The table below lists the density of states near the Fermi level and volume per atom of 7 crystals that contain nickel. I calculated all values with r2SCAN in the unnamed code.

```
crystal,structure,DOS within 0.2 eV of the Fermi level (states/eV per atom),volume per atom (Å³)
Ni2CuAg3Sn2,Pm,0.41,15.75
Ti2Ni,I4/mcm,1.35,14.69
ThNi2Ge2,P4/nmm,0.45,16.58
TiNi2Pt,Heusler,0.70,12.83
NiAuSnSb,P3m1,0.41,19.90
Ni3PdSiGe3,Pm,0.29,13.68
TiNiSi2,Pmn2_1,0.35,12.83
```

- Among these crystals, knowing the density of states near the Fermi level tells me little about the volume per atom.
- The 3 crystals that contain titanium have a mean density of states near the Fermi level of 0.80 states/eV per atom. For the others the mean is 0.39 states/eV per atom.
- The highest density of states near the Fermi level in the table belongs to Ti2Ni (1.35 states/eV per atom), the lowest to Ni3PdSiGe3 (0.29 states/eV per atom).